# Table of elastic constant C11, formation energy, elastic constant C12 and Debye temperature for crystals of two elements

The table lists the elastic constant C11, formation energy, elastic constant C12 and Debye temperature of 11 crystals of two elements, all calculated with PET-OMat-S in UPET.

```
crystal    structure  C11 (GPa)  formation energy (eV/atom)  C12 (GPa)  elastic Debye temperature (K)
Ge4C           I-4m2     157.72                      0.4163         41                            395
Cr3Sn       P6_3/mmc     218.50                      0.2562        125                            373
ScCr2       P6_3/mmc     187.02                      0.1394        104                            320
Cr3Ge2         P-6m2     212.19                      0.0714         97                            414
AgSn3          P-6m2      71.32                      0.0486         48                            146
NbC      zinc blende     248.05                      0.0283        167                            406
Co2Ni         I4/mmm     336.62                      0.0038         54                            487
TaW        CsCl type     336.52                     −0.0900        186                            251
TaMo2      CdI2 type     348.78                     −0.1098        171                            346
NbCo2    cubic Laves     325.13                     −0.1532        141                            494
RuSi       CsCl type     493.70                     −0.6193        126                            532
```

The highest formation energy in the table, 0.4163 eV/atom, was found for Ge4C. The lowest, −0.6193 eV/atom, was found for RuSi. Where the formation energy was higher, the elastic constant C11 was usually lower. The tendency did not hold for Cr3Sn and AgSn3. Cr3Sn had a formation energy of 0.2562 eV/atom and an elastic constant C11 of 218.50 GPa, while AgSn3 had 0.0486 eV/atom and 71.32 GPa, so the higher formation energy came with the higher elastic constant C11.